Results for crystals that contain tungsten: longitudinal speed of sound and transverse speed of sound

The following table holds 11 crystals that contain tungsten together with their longitudinal speed of sound and transverse speed of sound, all calculated by me with PET-MAD-S 1.6 in UPET.

```
crystal	longitudinal speed of sound (km/s)	transverse speed of sound (km/s)
TaW3 (Cmmm)	4.3	2.340
TaW7 (P-4m2)	4.6	2.546
TaWMo2P4 (Pmm2)	6.1	3.563
HfWO5 (Pmma)	6.2	3.241
ZrCu2WO6 (R-3)	6.4	3.019
RuWO4 (P-42_1m)	6.5	3.330
WMoS3O (Amm2)	6.5	3.425
ZrTi2WSi8 (Amm2)	6.7	3.877
WSiC2 (R3m)	6.7	3.620
TiWBC (R3m)	6.8	4.033
Ti3VWSi3 (P6_322)	6.8	4.016
```

- I average the longitudinal speed of sound separately: 5.0 km/s for the 3 crystals that contain tantalum, and 6.6 km/s for the rest.
- In most cases, the crystal with the higher longitudinal speed of sound also has the higher transverse speed of sound.
- Not every pair follows this. For ZrCu2WO6 the longitudinal speed of sound is 6.4 km/s and for TaWMo2P4 it is 6.1 km/s, so ZrCu2WO6 has the higher longitudinal speed of sound, yet the transverse speed of sound of ZrCu2WO6, 3.019 km/s, is lower than that of TaWMo2P4, 3.563 km/s.